**Mean nearest-neighbour distance and electron affinity across sheets that contain germanium**

The table below lists the mean nearest-neighbour distance and electron affinity of 11 sheets that contain germanium, calculated with PBEsol in GPAW 26.7.0.

```
crystal        mean nearest-neighbour distance (Å)  electron affinity (eV)
GeBiSbS4                                    2.6824                   5.099
SiGe10P12C                                  2.2472                   4.506
Ge4SeS3                                     2.4030                   3.372
Ge5SnSe8S4                                  2.4814                   5.626
GeSnPI                                      2.6271                   4.136
GeSnO4                                      1.9631                   5.476
GeSb2Te4                                    2.9451                   4.157
GeSnSb4Te2Se6                               2.8251                   4.842
Ge3Sn3Se8S4                                 2.5116                   5.511
Ge4Te3S                                     2.6029                   3.496
GeSnO2                                      1.9890                   3.009
```

The electron affinity and the mean nearest-neighbour distance show no clear relation in this table. Of the crystals in the table, GeSb2Te4 has the largest mean nearest-neighbour distance, at 2.9451 Å, and GeSnO4 has the smallest, at 1.9631 Å. The crystals GeSnO4 and Ge3Sn3Se8S4 have nearly the same electron affinity, 5.476 eV and 5.511 eV, but their mean nearest-neighbour distance differs clearly, at 1.9631 Å and 2.5116 Å.